This table collects electron affinity, ionisation energy and band gap for 9 films that contain tin, each calculated with PBEsol in SIESTA. The calculations start from structures already relaxed with r2SCAN.

| crystal | crystal structure | film | electron affinity (eV) | ionisation energy (eV) | band gap (eV) |
|---|---|---|---|---|---|
| GeSn(10-10) | wurtzite | 3.7 Å, H-capped | 3.245 | 4.745 | 1.50 |
| Sn3TeSeS(11-20) | P3m1 | 6.4 Å | 3.979 | 4.552 | 0.57 |
| Ge3Sn(11-20) | R3m | 6.3 Å, H-capped | 3.345 | 4.496 | 1.15 |
| SnC(110) | zinc blende | 8.9 Å, H-capped | 2.728 | 4.473 | 1.74 |
| Si2Ge3Sn(11-20) | P3m1 | 8.1 Å, H-capped | 3.241 | 4.469 | 1.23 |
| SrSnS2(010) | P2_1/c | 5.8 Å | 2.098 | 3.833 | 1.73 |
| BaSnS2(010) | P2_1/c | 18.1 Å | 1.807 | 3.647 | 1.84 |
| NaSnP(11-20) | P6_3mc | 3.9 Å | 2.754 | 3.589 | 0.84 |
| SrAlSnH(11-20) | P3m1 | 4.5 Å | 3.094 | 3.530 | 0.44 |

The band gap is largest for BaSnS2(010) and smallest for SrAlSnH(11-20), at 1.84 eV and 0.44 eV respectively. On the whole, electron affinity runs against band gap: where the band gap is larger, the electron affinity tends to be smaller. GeSn(10-10) and NaSnP(11-20) go against this: GeSn(10-10) has the larger band gap of the two (1.50 eV against 0.84 eV), yet its electron affinity is larger, 3.245 eV against 2.754 eV. Likewise, Ge3Sn(11-20) has a larger band gap than SrAlSnH(11-20), 1.15 eV compared with 0.44 eV, while its electron affinity is larger, with 3.345 eV for Ge3Sn(11-20) and 3.094 eV for SrAlSnH(11-20).